Band gap and ionisation energy of films that contain tin

We used CP2K 2026.2 with LDA to calculate the band gap and ionisation energy of 15 films that contain tin. The table shows what came out. For the crystal structures we relied on a previous relaxation done with PBE.

```
crystal           crystal structure             film  band gap (eV)  ionisation energy (eV)
Ge3SnPb2(100)                 I-4m2            4.5 Å           0.41                    4.59
Si3SnC4(11-20)                 P3m1            6.4 Å           0.66                    5.38
Si3Ge3Sn2C2(010)                 Cm            3.8 Å           0.80                    4.92
GeSnN2(010)                    Ima2            3.9 Å           0.99                    5.24
Cs2SnCl6(111)                 Fm-3m           18.6 Å           2.49                    6.97
SnSiO4(110)                I4_1/amd            7.0 Å           1.46                    8.24
Si3Ge2Sn(11-20)                P3m1  4.1 Å, H-capped           2.06                    4.98
Cs2SnI6(111)                  Fm-3m            7.0 Å           0.50                    5.99
SiGe2Sn(11-20)                  R3m  8.4 Å, H-capped           0.95                    4.44
SiSn(11-20)                    P3m1  4.3 Å, H-capped           1.85                    5.10
Mg2SiSnN4(100)                  I-4            4.7 Å           0.60                    4.75
CdSn2Te2Se(010)              P2_1/m            6.6 Å           0.45                    5.12
Si2Ge3Sn(100)                 I-4m2  6.1 Å, H-capped           1.08                    4.38
SnPb4Se5(11-20)                R-3m            8.7 Å           0.84                    4.87
Sn2TeSe(11-20)                 R-3m            8.8 Å           0.66                    4.90
```

Of all the crystals in the table, SnSiO4(110) has the highest ionisation energy (8.24 eV) and Si2Ge3Sn(100) the lowest (4.38 eV). In this table we could not see any clear relation between the band gap and the ionisation energy. The 6 crystals that contain germanium have a mean ionisation energy of 4.76 eV, compared with 5.70 eV for the others.